## Point defects in crystals that contain fluorine: maximum gap near the Fermi level and maximum atomic spin moment

The table lists the maximum gap near the Fermi level and maximum atomic spin moment of 7 point defects in crystals that contain fluorine. The values were calculated with PBE+D3(BJ) in GPAW.

```
crystal	crystal structure	defect	max. gap near the Fermi level (eV)	max. spin moment of an atom (μB)
CuHClF	R3m	Co-doped, −1% biaxial strain in the (0001) plane, cell of 32 atoms	0.69	1.81
PbF4	I4/mmm	Pb vacancy, cell of 24 atoms	0.89	0.78
BiF5	I4/m	Mo-doped, cell of 24 atoms	1.23	0.15
TiSnF8	Cmmm	Bi-doped, cell of 40 atoms	2.00	0.21
SbOF	Pnma	S-doped, cell of 24 atoms	2.66	0.30
SbAsF6	Pm	Ge-doped, cell of 32 atoms	2.86	0.27
Mg3Cl5F	P3m1	F vacancy, cell of 35 atoms	3.33	0.03
```

The maximum atomic spin moment and the maximum gap near the Fermi level tend to move in opposite directions. A larger maximum atomic spin moment usually goes with a smaller maximum gap near the Fermi level. S-doped SbOF and Mo-doped BiF5 are an exception. S-doped SbOF has the larger maximum atomic spin moment (0.30 μB against 0.15 μB). Yet its maximum gap near the Fermi level is larger, at 2.66 eV against 1.23 eV. The F vacancy in Mg3Cl5F has the largest maximum gap near the Fermi level in the table (3.33 eV). The smallest belongs to Co-doped CuHClF (0.69 eV).